# Calculated energy above the bulk and mean nearest-neighbour distance for single layers

All values in the table come from MACE-MPA-0+D3(BJ) calculations in MACE 0.3.16, and they cover the energy above the bulk and mean nearest-neighbour distance of 9 single layers.

```
crystal     energy above the bulk (J/m²)  mean nearest-neighbour distance (Å)
Bi2Te2Se                            0.44                               3.0537
BiSb5Te9                            0.50                               3.0213
InBi2SbTe6                          0.49                               2.9922
Sb2TeSe2                            0.44                               2.9026
LiAuI4                              0.26                               2.7058
SbAsI3Cl3                           0.15                               2.5724
ZrBrN                               0.21                               2.3634
SiP                                 0.49                               2.2573
PtO2                                0.67                               2.0605
```

The highest energy above the bulk belongs to PtO2 (0.67 J/m²), while SbAsI3Cl3 has the lowest (0.15 J/m²). As far as this table goes, knowing the energy above the bulk tells you little about the mean nearest-neighbour distance.